# Table: defect formation energy and density of states near the Fermi level of point defects in crystals that contain titanium

Values of defect formation energy and density of states near the Fermi level were calculated for 11 point defects in crystals that contain titanium using PBE in VASP and are tabulated here.

\begin{tabular}{lrrrr}
\hline
crystal & crystal structure & defect & defect formation energy (eV) & DOS within 0.4 eV of the Fermi level (states/eV per atom) \\
\hline
TiCrCo4 & F-43m & Ti-on-Co antisite, cell of 24 atoms & -0.2 & 1.42 \\
Ti3Pt & Pm-3n & H interstitial, cell of 33 atoms & -0.5 & 1.11 \\
TiW7 & P2/m & Ti-on-W antisite (site 2 of 4), cell of 32 atoms & 0.0 & 0.55 \\
ZrTi3Si8 & C222 & Si vacancy (site 1 of 3), cell of 23 atoms & 2.5 & 0.52 \\
TiTaAl4 & Amm2 & Al vacancy (site 4 of 4), cell of 35 atoms & 2.0 & 0.46 \\
Ti4AlGaC2 & P-6m2 & N interstitial, cell of 33 atoms & -1.0 & 0.44 \\
TiNb2CN2 & I4mm & N interstitial, cell of 31 atoms & 3.6 & 0.40 \\
TiSi2 & Fddd & N interstitial, −3\% biaxial strain in the (010) plane, cell of 37 atoms & 1.6 & 0.34 \\
HfTi2NbN4 & P3m1 & Hf vacancy, cell of 31 atoms & 2.2 & 0.31 \\
TiTa2NbC4 & R3m & Nb vacancy, cell of 31 atoms & 5.2 & 0.28 \\
Hf3TiC3N & R3m & N vacancy, cell of 31 atoms & 3.4 & 0.19 \\
\hline
\end{tabular}

The density of states near the Fermi level ranges from 0.19 states/eV per atom for the N vacancy in Hf3TiC3N to 1.42 states/eV per atom for the Ti-on-Co antisite in TiCrCo4. Ranked by defect formation energy, the crystals largely fall in the reverse order in density of states near the Fermi level, but the match is not exact.

The tendency does not hold for the Ti-on-W antisite in TiW7 and the N interstitial in Ti4AlGaC2. Although the Ti-on-W antisite in TiW7 has a higher defect formation energy (0.0 eV against -1.0 eV), its density of states near the Fermi level is higher (0.55 states/eV per atom against 0.44 states/eV per atom). The tendency also fails for the Si vacancy in ZrTi3Si8 relative to the N interstitial in TiSi2. The defect formation energy of the Si vacancy in ZrTi3Si8 is higher (2.5 eV compared with 1.6 eV), whereas its density of states near the Fermi level is higher, with 0.52 states/eV per atom compared with 0.34 states/eV per atom. Averaged over the 4 crystals that contain carbon, the density of states near the Fermi level is 0.33 states/eV per atom. For the rest of the table the mean is 0.67 states/eV per atom. All defects are neutral. Their energies refer to atoms exchanged with the pure elements.